Crystals that contain yttrium: formation energy, mean nearest-neighbour distance, density and band gap

For 13 crystals that contain yttrium we calculated the formation energy, mean nearest-neighbour distance, density and band gap with r2SCAN in VASP, and the results are gathered in the table below.

| crystal | structure | formation energy (eV/atom) | mean nearest-neighbour distance (Å) | density (g/cm³) | band gap (eV) |
|---|---|---|---|---|---|
| LaLu2YO6 | P4/mmm | -3.2635 | 2.27 | 7.5 | 1.5 |
| Y3NbO7 | Cmmm | -3.6566 | 2.09 | 5.3 | 3.2 |
| Th3YN4 | Pm-3m | -1.8273 | 2.56 | 10.4 | 0.0 |
| ThY3N4 | Pm-3m | -1.9652 | 2.49 | 7.5 | 0.0 |
| YTeO | Cmce | -2.4984 | 2.46 | 6.2 | 0.0 |
| YNbSiGeO8 | I-4m2 | -2.8897 | 1.76 | 4.9 | 3.3 |
| Y3ScO6 | Cmc2_1 | -3.8647 | 2.14 | 5.0 | 4.3 |
| YHf2TaO8 | I-4 | -3.6915 | 2.00 | 9.1 | 4.3 |
| Y2Sc5InN8 | Pm | -1.8380 | 2.28 | 5.3 | 0.8 |
| YSc2As3 | P4/mmm | -1.6532 | 2.76 | 5.1 | 0.0 |
| Y2Mg3P4 | P-43m | -0.9310 | 2.65 | 2.6 | 1.7 |
| YSb | CsCl type | -0.9537 | 3.29 | 6.4 | 0.0 |
| Y3Al3Ni2Pd | P-6 | -0.7255 | 2.70 | 5.7 | 0.0 |

Looking at the mean nearest-neighbour distance, the values span from 1.76 Å for YNbSiGeO8 to 3.29 Å for YSb. On the whole, the formation energy follows the mean nearest-neighbour distance: where the mean nearest-neighbour distance is larger, the formation energy tends to be higher too. One exception to this is Y3ScO6, which has a larger mean nearest-neighbour distance than YNbSiGeO8 (2.14 Å against 1.76 Å), yet its formation energy of -3.8647 eV/atom is lower than the -2.8897 eV/atom of YNbSiGeO8. LaLu2YO6 and Y2Sc5InN8 have nearly the same mean nearest-neighbour distance, 2.27 Å and 2.28 Å, yet their formation energy differs clearly, at -3.2635 eV/atom and -1.8380 eV/atom.